## Substitution energy, change in volume per atom, distance to the site's neighbours and maximum gap near the Fermi level of tin-doped crystals: calculated values

The table lists the substitution energy, change in volume per atom, distance to the site's neighbours and maximum gap near the Fermi level of 10 tin-doped crystals, as calculated at the PBEsol level with the unnamed code.

```
crystal,crystal structure,defect,substitution energy (eV),change in volume (%),mean distance to neighbours (Å),max. gap near the Fermi level (eV)
Al3Sb2P,Imm2,"Sn-doped, cell of 30 atoms",1.0,1.7,2.76,0.430
FeAsS,P2_1/c,"Sn-doped, cell of 36 atoms",1.2,1.5,2.49,0.648
Y2ScInN4,C2/m,"Sn-doped, cell of 32 atoms",0.5,-0.5,2.29,0.852
Ta3N5,Cmcm,"Sn-doped, cell of 48 atoms",5.6,0.7,2.16,1.340
Mg2TaN3,C2/m,"Sn-doped, cell of 36 atoms",5.6,1.1,2.18,1.448
GeO2,P4_2/mnm,"Sn-doped, cell of 48 atoms",0.6,1.8,2.02,1.460
SiC,R3m,"Sn-doped, cell of 40 atoms",3.1,2.4,2.07,1.691
PbSb2O6,P-31m,"Sn-doped, cell of 54 atoms",0.8,-1.1,2.07,1.881
YGaO3,Pnma,"Sn-doped, cell of 40 atoms",3.1,3.4,2.12,3.394
YTaO4,P2/c,"Sn-doped, cell of 24 atoms",6.8,0.6,2.10,4.082
```

A larger maximum gap near the Fermi level is, in most cases, accompanied by a smaller distance to the site's neighbours. Not every pair fits. For Sn-doped YGaO3 the maximum gap near the Fermi level is 3.394 eV and the distance to the site's neighbours is 2.12 Å. For Sn-doped GeO2 they are 1.460 eV and 2.02 Å. The distance to the site's neighbours of Sn-doped YGaO3 is larger, although its maximum gap near the Fermi level is larger. Of all entries, Sn-doped Al3Sb2P has the largest distance to the site's neighbours and Sn-doped GeO2 the smallest, with 2.76 Å and 2.02 Å respectively. The defects are treated as neutral, and their energies refer to atoms exchanged with the pure elements.